# The mean nearest-neighbour distance and longitudinal speed of sound of crystals that contain aluminium

The values in the table come from PET-MAD-S 1.6 calculations in UPET 0.3.1 and give the mean nearest-neighbour distance and longitudinal speed of sound of 15 crystals that contain aluminium.

| crystal | structure | mean nearest-neighbour distance (Å) | longitudinal speed of sound (km/s) |
|---|---|---|---|
| Sc6AlInN8 | Cm | 2.1959 | 9.07 |
| AlGa2N3 | I-4m2 | 1.9204 | 8.22 |
| AlP | NiAs type | 2.5218 | 7.25 |
| Ti4AlInN2 | P-3m1 | 2.2897 | 7.14 |
| Al5As3P2 | R3m | 2.4067 | 6.34 |
| TiAlWC | P-3m1 | 2.2753 | 6.09 |
| AlGa4As2P3 | R3m | 2.3829 | 5.56 |
| Al2InSbP2 | P3m1 | 2.4341 | 5.16 |
| Al3Cu3Ag | R3m | 2.6203 | 5.11 |
| AlGaSbP | P3m1 | 2.4543 | 5.00 |
| Al5In2Sb4AsP2 | Cm | 2.5335 | 4.74 |
| Al3In | I4/mmm | 2.9508 | 4.60 |
| Al2GaBiAs2 | I-4m2 | 2.5241 | 4.47 |
| Al2GaInSe6 | P-3m1 | 2.5285 | 3.45 |
| Ta4AlTe4Se4 | F-43m | 2.5505 | 3.14 |

The table shows a general tendency for the mean nearest-neighbour distance to decrease as the longitudinal speed of sound increases, although not in every case. An exception is AlP: its longitudinal speed of sound of 7.25 km/s is higher than that of AlGa4As2P3 (5.56 km/s), while its mean nearest-neighbour distance of 2.5218 Å is larger than that of AlGa4As2P3 (2.3829 Å). Al3In has the largest mean nearest-neighbour distance in the table, 2.9508 Å, and AlGa2N3 has the smallest, 1.9204 Å.